Table of density, volume per atom and formation energy for crystals of space group Pm that contain nitrogen

Calculations with SevenNet-l3i5 in SevenNet give the density, volume per atom and formation energy of the 10 crystals of space group Pm that contain nitrogen listed below. The mean atomic mass is not a calculated result. It follows directly from the formula.

<table>
<tr><th>crystal</th><th>density (g/cm³)</th><th>mean atomic mass (u)</th><th>volume per atom (Å³)</th><th>formation energy (eV/atom)</th></tr>
<tr><td>Nb2W3C2N3</td><td>12.416</td><td>80.3</td><td>10.74</td><td>-0.4377</td></tr>
<tr><td>Ta2NbPN2</td><td>10.633</td><td>85.6</td><td>13.37</td><td>-0.8821</td></tr>
<tr><td>Zr4Nb2CN5</td><td>7.309</td><td>52.7</td><td>11.98</td><td>-1.3648</td></tr>
<tr><td>Hf2Si3PbN8</td><td>6.652</td><td>54.3</td><td>13.56</td><td>-0.7545</td></tr>
<tr><td>Ga2InBN4</td><td>5.942</td><td>40.1</td><td>11.22</td><td>-0.2385</td></tr>
<tr><td>AlIn2BN4</td><td>5.702</td><td>40.4</td><td>11.77</td><td>-0.3245</td></tr>
<tr><td>GeSn5N8</td><td>5.588</td><td>55.6</td><td>16.52</td><td>0.2322</td></tr>
<tr><td>YSc6GaN8</td><td>4.750</td><td>33.8</td><td>11.81</td><td>-1.6460</td></tr>
<tr><td>Al3InPN3</td><td>4.050</td><td>33.6</td><td>13.77</td><td>-0.7393</td></tr>
<tr><td>Si5GeN8</td><td>3.526</td><td>23.2</td><td>10.94</td><td>-0.9484</td></tr>
</table>

Crystals with a higher density mostly have a higher mean atomic mass as well. The tendency does not hold for Zr4Nb2CN5 and GeSn5N8. The density of Zr4Nb2CN5 is higher (7.309 g/cm³ against 5.588 g/cm³), but its mean atomic mass is lower (52.7 u against 55.6 u).

For GeSn5N8 the mean atomic mass is larger than for Zr4Nb2CN5, but the volume per atom is larger still, 16.52 Å³ against 11.98 Å³. Density being mean atomic mass over volume per atom, GeSn5N8 ends up the less dense crystal. A mean density of 10.119 g/cm³ holds for the 3 crystals that contain niobium, against 5.173 g/cm³ for the rest.